We calculated the formation energy, bulk modulus and Young's modulus of 13 crystals that contain bismuth with PET-MAD-S 1.6+D3(BJ), using UPET, and the results are collected in the following table.

\begin{tabular}{lrrrr}
\hline
crystal & structure & formation energy (eV/atom) & bulk modulus (GPa) & Young's modulus (GPa) \\
\hline
BiSbBr6 & C2 & -0.95 & 12.89 & 17.9 \\
LiBiCl4 & C2/m & -1.49 & 17.26 & 25.6 \\
Li3BiSe3 & R3c & -1.05 & 26.28 & 40.7 \\
Bi2Sb2Te5Se & R3m & -0.24 & 30.67 & 42.2 \\
BiSbTeSeS & P2/m & -0.29 & 34.38 & 46.3 \\
Bi2Sb2TeSe3S2 & Cm & -0.32 & 33.31 & 46.6 \\
Bi4Sb4Te5Se6S & Pm & -0.33 & 32.28 & 46.9 \\
Sc2InBiTe6 & Pm & -0.87 & 34.01 & 47.7 \\
Bi2Sb2Se3S3 & Pm & -0.38 & 37.24 & 53.2 \\
NaBiS2 & Cmmm & -0.97 & 47.51 & 71.5 \\
TaNbBi2 & Imm2 & 0.32 & 124.72 & 172.6 \\
ScBiN2 & C2/m & -0.69 & 149.72 & 244.7 \\
Sc2BiN3 & Immm & -1.19 & 175.04 & 288.0 \\
\hline
\end{tabular}

The Young's modulus tends to be higher where the bulk modulus is higher, although the trend is not strict. Not all crystals follow this pattern. The bulk modulus is higher for BiSbTeSeS (34.38 GPa) than for Bi4Sb4Te5Se6S (32.28 GPa), whereas the Young's modulus of BiSbTeSeS (46.3 GPa) is lower than that of Bi4Sb4Te5Se6S (46.9 GPa).